This entry collects defect formation energy and maximum gap near the Fermi level for 8 point defects in crystals that contain silver. The values come from PBEsol calculations carried out in the unnamed plane-wave code.

```
crystal        crystal structure                                                                    defect  defect formation energy (eV)  max. gap near the Fermi level (eV)
In5AgSe4S4                 P-42m                                        S-on-Se antisite, cell of 28 atoms                          -0.1                               0.221
CsKAg4IBrCl4                  Pm                                          O interstitial, cell of 25 atoms                           0.8                               1.449
InAgS2                      Fdd2  In interstitial, −1% biaxial strain in the (110) plane, cell of 33 atoms                           2.2                               0.507
AgHgAsS3                      Cc                                              Hg vacancy, cell of 35 atoms                           1.9                               1.143
Ti3Ag2P6TeO24                 R3                                         Ti interstitial, cell of 37 atoms                           0.2                               2.121
Ag2CO3                    P2_1/m                                              Ag vacancy, cell of 35 atoms                           0.0                               0.746
AgCl                   rock salt                                         Cl interstitial, cell of 33 atoms                           1.4                               0.893
AgAuO                       Cmme                                               O vacancy, cell of 23 atoms                           0.5                               0.785
```

The maximum gap near the Fermi level and the defect formation energy do not appear to be related in any consistent way here. The 3 crystals that contain sulfur have a mean maximum gap near the Fermi level of 0.624 eV. For the remainder the mean is 1.199 eV. The Ti interstitial in Ti3Ag2P6TeO24 has the largest maximum gap near the Fermi level in the table, at 2.121 eV, while the S-on-Se antisite in In5AgSe4S4 has the smallest, at 0.221 eV. Only neutral defects are considered, and the pure elements serve as the source and sink of atoms for their energies.